We calculated the bulk modulus, density, Young's modulus and formation energy of 16 crystals that contain copper. The method was PET-OMat-S. The program was UPET. The results are collected in the table below.

| crystal | bulk modulus (GPa) | density (g/cm³) | Young's modulus (GPa) | formation energy (eV/atom) |
|---|---|---|---|---|
| Cu4SnN4 (P-43m) | 141.5 | 6.516 | 137.96 | 0.70 |
| In2CoNiCu2 (P-6m2) | 117.5 | 8.992 | 41.35 | 0.10 |
| NaCu2 (cubic Laves) | 58.8 | 5.301 | 73.12 | 0.09 |
| CoCuRhMo (I-4m2) | 221.1 | 10.302 | 204.87 | 0.08 |
| Cu3Ag3GeSn (Pmm2) | 89.2 | 8.968 | 58.17 | 0.08 |
| HfTiCuBi3 (Pmm2) | 73.3 | 11.064 | 88.94 | 0.00 |
| CoCuTeSe (R3m) | 83.4 | 7.691 | 55.92 | 0.00 |
| Co4CuIrWMo (Pm) | 242.4 | 12.928 | 291.77 | -0.02 |
| TaAl2Cu (I4/mmm) | 126.1 | 8.006 | 81.19 | -0.03 |
| VNiCu (Imm2) | 179.3 | 8.134 | 199.18 | -0.07 |
| CuAuSn2 (Pnnm) | 75.0 | 9.499 | 89.55 | -0.12 |
| Al3Cu3Ru4 (Cm) | 173.2 | 8.443 | 158.32 | -0.15 |
| Al4CuAu (I422) | 97.8 | 6.242 | 55.07 | -0.17 |
| Mn4Al8Co2CuAu (Fmmm) | 139.6 | 6.412 | 176.10 | -0.35 |
| Al12CuPt3 (Im-3m) | 127.3 | 6.694 | 70.06 | -0.36 |
| Sc2Cu2SeS3 (C2) | 66.8 | 3.712 | 33.94 | -1.11 |

There is a tendency in the table. Crystals with a higher bulk modulus generally show a higher Young's modulus. It holds for most crystals, but not necessarily for all. Here is one exception. The bulk modulus of In2CoNiCu2 is 117.5 GPa, and that of NaCu2 is 58.8 GPa. So In2CoNiCu2 has the higher bulk modulus. But the Young's modulus of In2CoNiCu2 is lower: 41.35 GPa, compared with 73.12 GPa for NaCu2. Al4CuAu and HfTiCuBi3 give a further exception. Look first at the bulk modulus. Al4CuAu has 97.8 GPa, and HfTiCuBi3 has 73.3 GPa. Now look at the Young's modulus. Al4CuAu has 55.07 GPa, and HfTiCuBi3 has 88.94 GPa. So the Young's modulus of Al4CuAu is lower, even though its bulk modulus is higher. The Young's modulus is highest for Co4CuIrWMo. Its value is 291.77 GPa. The Young's modulus is lowest for Sc2Cu2SeS3. Its value is 33.94 GPa.